# Crystals that contain oxygen: volume per atom, density, maximum zone-centre phonon frequency without LO shift and minimum optical phonon frequency

The table lists volume per atom, density, maximum zone-centre phonon frequency without LO shift and minimum optical phonon frequency for 17 crystals that contain oxygen. All values were calculated at the PET-OMat-S level with UPET.

| crystal | structure | volume per atom (Å³) | density (g/cm³) | max. phonon at Γ, no LO shift (cm⁻¹) | min. optical phonon at Γ (cm⁻¹) |
|---|---|---|---|---|---|
| ZrHfSi2O8 | Pmmm | 10.705 | 5.87 | 919 | -281.6 |
| Y2TiAlO6 | Fm-3m | 11.011 | 5.26 | 819 | -264.3 |
| IrBiO3 | P4mm | 13.339 | 11.18 | 587 | -257.3 |
| HfGeO3 | cubic perovskite | 13.754 | 7.22 | 609 | -225.7 |
| SnPbBi2O6 | P4/mmm | 16.673 | 8.36 | 557 | -197.5 |
| MgV2SiO8 | Amm2 | 11.424 | 3.42 | 908 | -177.3 |
| TiVPb2O6 | P4/mmm | 12.376 | 8.17 | 563 | -164.3 |
| Sr2HfSnO6 | Fm-3m | 14.020 | 6.73 | 813 | -154.5 |
| SrCaTiFeO6 | F-43m | 11.888 | 4.57 | 787 | -149.8 |
| Ca3Mn2O8 | R-3m | 12.849 | 3.56 | 871 | -116.0 |
| Ti3WO8 | Immm | 11.116 | 5.67 | 714 | -79.1 |
| HfTi2WO8 | C222 | 12.928 | 6.27 | 818 | -71.0 |
| CdO | P4_2/mnm | 17.870 | 5.97 | 468 | 28.8 |
| HfTi2VO8 | P422 | 10.111 | 6.20 | 748 | 79.1 |
| InFeBi2O6 | R3 | 13.920 | 8.17 | 590 | 82.6 |
| BiSbO4 | Cmmm | 14.741 | 7.41 | 657 | 90.1 |
| TiAl2BiO6 | R3 | 10.618 | 6.36 | 678 | 125.1 |

Of all entries, IrBiO3 has the highest density, 11.18 g/cm³. MgV2SiO8 has the lowest one, 3.42 g/cm³. Where the density is higher, the maximum zone-centre phonon frequency without LO shift is usually lower. The tendency does not hold for BiSbO4 compared with CdO. BiSbO4 has the higher density, 7.41 g/cm³ against 5.97 g/cm³. Its maximum zone-centre phonon frequency without LO shift of 657 cm⁻¹ is still higher than the 468 cm⁻¹ of CdO. Likewise, HfTi2WO8 and Ti3WO8 do not follow the tendency. The density is higher for HfTi2WO8 (6.27 g/cm³) than for Ti3WO8 (5.67 g/cm³). The maximum zone-centre phonon frequency without LO shift of HfTi2WO8 is nonetheless higher (818 cm⁻¹ vs. 714 cm⁻¹). Among the entries, 5 contain bismuth. Their density averages 8.30 g/cm³, while the other crystals average 5.74 g/cm³.

In this table, imaginary phonon frequencies are listed as negative numbers. Any such entry shows that the structure is unstable as given.